**Volume per atom and bulk modulus of crystals of space group P4/mmm**

The volume per atom and bulk modulus given here for 16 crystals of space group P4/mmm are calculated values (LDA, VASP).

| crystal | volume per atom (Å³) | bulk modulus (GPa) |
|---|---|---|
| ScAlN2 | 9.7 | 240.74 |
| ScGaN2 | 10.2 | 223.70 |
| MgZn2CdO4 | 10.3 | 181.54 |
| HfNbN2 | 10.7 | 327.91 |
| ScInN2 | 11.7 | 208.93 |
| Al2CoCu | 11.7 | 169.59 |
| Ba2TaAlO6 | 12.5 | 185.08 |
| YScN2 | 12.6 | 198.12 |
| BaCaSn2O6 | 13.2 | 170.22 |
| SrNbSO2 | 15.6 | 149.14 |
| Zn2SeS | 16.6 | 98.26 |
| Sc2AsP | 18.5 | 104.19 |
| GeSnS2 | 21.1 | 69.67 |
| AlInSe2 | 21.9 | 68.93 |
| Sr6SnPbO2 | 25.7 | 53.70 |
| SrCaTe2 | 32.7 | 41.38 |

In general, the bulk modulus is lower where the volume per atom is larger. Although the volume per atom of ScInN2 (11.7 Å³) is larger than that of MgZn2CdO4 (10.3 Å³), the bulk modulus of ScInN2 (208.93 GPa) is higher than that of MgZn2CdO4 (181.54 GPa). YScN2 and Al2CoCu also depart from the trend. YScN2 has the larger volume per atom (12.6 Å³ against 11.7 Å³) but the higher bulk modulus (198.12 GPa against 169.59 GPa). Of the crystals in the table, HfNbN2 has the highest bulk modulus (327.91 GPa) and SrCaTe2 the lowest bulk modulus (41.38 GPa). The 5 crystals that contain nitrogen have a mean bulk modulus of 239.88 GPa, compared with 117.43 GPa for the others. Descending the group in the series ScAlN2 240.74 GPa, ScGaN2 223.70 GPa, ScInN2 208.93 GPa lowers the bulk modulus at every step.

It cannot be concluded from these calculations that all of the crystals can be made. Some have not been realized outside computation.